We tabulate the band gap and shortest interatomic distance for 7 crystals with the fluorite structure. Every entry was calculated. The method is r2SCAN, and the program is the unnamed code.

| crystal | band gap (eV) | shortest distance (Å) |
|---|---|---|
| CaF2 | 8.0 | 2.35 |
| SrF2 | 7.6 | 2.51 |
| PbF2 | 4.9 | 2.56 |
| TeO2 | 1.0 | 2.31 |
| ZrS2 | 0.1 | 2.71 |
| YbSi2 | 0.0 | 2.79 |
| TaGe2 | 0.0 | 2.70 |

- Crystals with a larger shortest interatomic distance mostly have a smaller band gap. This is a tendency, not a strict rule.
- SrF2 and TeO2 go against this tendency. SrF2 has the larger shortest interatomic distance, 2.51 Å against 2.31 Å. Yet its band gap is larger, 7.6 eV against 1.0 eV.
- 3 crystals contain fluorine. Their mean shortest interatomic distance is 2.47 Å. The mean for the others is 2.63 Å.
- Of all crystals here, YbSi2 has the largest shortest interatomic distance. Its value is 2.79 Å. The smallest shortest interatomic distance is that of TeO2, at 2.31 Å.